With PBEsol in the unnamed plane-wave code, the densities were calculated for 17 crystals of space group P3m1 that contain oxygen. The table collects the results. No calculation is needed for the mean atomic mass, which follows from the formula alone.

```
crystal      density (g/cm³)  mean atomic mass (u)
Mg3Zn2CuO6              4.29                  30.3
Zn2CdO3                 6.16                  48.5
MgHg7O8                 9.78                  97.3
Zn5Cd2GeO8              5.91                  47.0
Sr3ZrRuSnO9             6.06                  47.9
Zn3CdO4                 6.07                  46.6
YTlAgAuO4               8.48                  82.8
MgZnGeO3                4.44                  35.1
LiCrSO                  3.72                  26.7
MgZn7O8                 5.37                  38.1
MgCd7O8                 6.24                  58.7
ZnHgO2                  8.75                  74.5
AlIn3C2O2               5.82                  53.4
GePbCO                  7.84                  77.0
ZnCdO2                  6.31                  52.4
TiSi2SnO8               2.26                  29.2
YAgTeO                  6.31                  85.1
```

Across the table, a higher mean atomic mass is mostly found in crystals whose density is higher. Not every pair follows this. Zn3CdO4 has a higher density than AlIn3C2O2, 6.07 g/cm³ against 5.82 g/cm³, yet its mean atomic mass is lower: 46.6 u against 53.4 u.

Although the atoms of AlIn3C2O2 are heavier than those of Zn3CdO4, AlIn3C2O2 has the lower density. Its volume per atom of 15.241 Å³, compared with 12.742 Å³, explains this fully. Of all entries, MgHg7O8 has the highest density (9.78 g/cm³) and TiSi2SnO8 the lowest (2.26 g/cm³). The density increases steadily down the group: MgZn7O8 5.37 g/cm³, MgCd7O8 6.24 g/cm³, MgHg7O8 9.78 g/cm³.